For 7 crystals that contain silicon the table gives volume per atom and density. The numbers were calculated with PET-OMAD-S, run in UPET 0.3.1. Unlike the other columns, the mean atomic mass is fixed by the formula rather than calculated.

```json
[
  {"crystal": "HfSiO4", "structure": "P2", "volume per atom (Å³)": 18.52, "density (g/cm³)": 4.0, "mean atomic mass (u)": 45},
  {"crystal": "Si2GeC3", "structure": "C2/m", "volume per atom (Å³)": 11.60, "density (g/cm³)": 3.9, "mean atomic mass (u)": 27},
  {"crystal": "SiGeO4", "structure": "P2", "volume per atom (Å³)": 13.19, "density (g/cm³)": 3.5, "mean atomic mass (u)": 27},
  {"crystal": "SiC", "structure": "Ama2", "volume per atom (Å³)": 11.03, "density (g/cm³)": 3.0, "mean atomic mass (u)": 20},
  {"crystal": "TiSi2GeN4O2", "structure": "P1", "volume per atom (Å³)": 13.48, "density (g/cm³)": 3.3, "mean atomic mass (u)": 26},
  {"crystal": "W2Si3Ge", "structure": "Aem2", "volume per atom (Å³)": 13.76, "density (g/cm³)": 10.6, "mean atomic mass (u)": 87},
  {"crystal": "SiGe9", "structure": "Cm", "volume per atom (Å³)": 22.45, "density (g/cm³)": 5.0, "mean atomic mass (u)": 68}
]
```

- Looking at volume per atom, the range runs from 11.03 Å³ for SiC up to 22.45 Å³ for SiGe9.
- As the volume per atom goes up, the mean atomic mass mostly goes up with it.
- TiSi2GeN4O2 breaks this: its volume per atom is larger than that of Si2GeC3, 13.48 Å³ against 11.60 Å³, yet its mean atomic mass is lower, 26 u against 27 u.